### Crystals that contain copper and their elastic constant C12, density of states near the Fermi level and Debye temperature

Below you'll find the elastic constant C12, density of states near the Fermi level and Debye temperature of 6 crystals that contain copper. Everything was calculated in Quantum ESPRESSO 7.5 at the LDA level. The mean atomic mass is fixed by the formula alone and isn't an output of the calculations.

```
crystal     structure  mean atomic mass (u)  C12 (GPa)  DOS within 0.2 eV of the Fermi level (states/eV per atom)  elastic Debye temperature (K)
Al2CoCu       Heusler                    44        154                                                        0.5                            502
TiAlCu2       Heusler                    50        144                                                        0.4                            457
HfAlCu2       Heusler                    83        138                                                        0.3                            336
ScAlCu2       Heusler                    50        107                                                        0.4                            433
AlCuGe   half-Heusler                    54         95                                                        0.2                            181
ScCuSn   half-Heusler                    76         64                                                        0.2                            384
```

Al2CoCu has the highest elastic constant C12 here, 154 GPa. At the other end is ScCuSn, with 64 GPa. Roughly speaking, crystals with a higher density of states near the Fermi level tend to have a higher elastic constant C12 too. One exception is ScAlCu2 against HfAlCu2: ScAlCu2 has the higher density of states near the Fermi level (0.4 states/eV per atom versus 0.3 states/eV per atom), but its elastic constant C12 is lower, 107 GPa versus 138 GPa.